# Calculated elastic constant C11 and bulk modulus for crystals that contain bismuth

The elastic constant C11 and bulk modulus given here for 10 crystals that contain bismuth are results of MACE-MPA-0 calculations carried out with MACE 0.3.16.

| crystal | structure | C11 (GPa) | bulk modulus (GPa) |
|---|---|---|---|
| Sr4Bi2O | I4/mmm | 79.18 | 40.16 |
| Li4Fe4BiAs3 | P4mm | 92.34 | 50.36 |
| NiBi4 | P4/nbm | 96.89 | 44.73 |
| Al4GaBiAs4 | R3m | 112.03 | 68.93 |
| Al6GaBiAs6 | R3m | 118.22 | 71.01 |
| NiRuBi2 | P-3m1 | 133.49 | 96.72 |
| K2NbBiO6 | R3 | 135.86 | 58.29 |
| Hf4BiAsP2 | P-6m2 | 193.23 | 129.98 |
| KRu2BiO6 | P4/mmm | 210.05 | 160.40 |
| GaInBi2O6 | R3 | 217.50 | 130.38 |

The bulk modulus ranges from 40.16 GPa for Sr4Bi2O to 160.40 GPa for KRu2BiO6. A tendency is seen for the elastic constant C11 to be higher in crystals whose bulk modulus is higher. An exception is Al6GaBiAs6: its bulk modulus is higher than that of K2NbBiO6 (71.01 GPa against 58.29 GPa), yet its elastic constant C11 is lower (118.22 GPa against 135.86 GPa).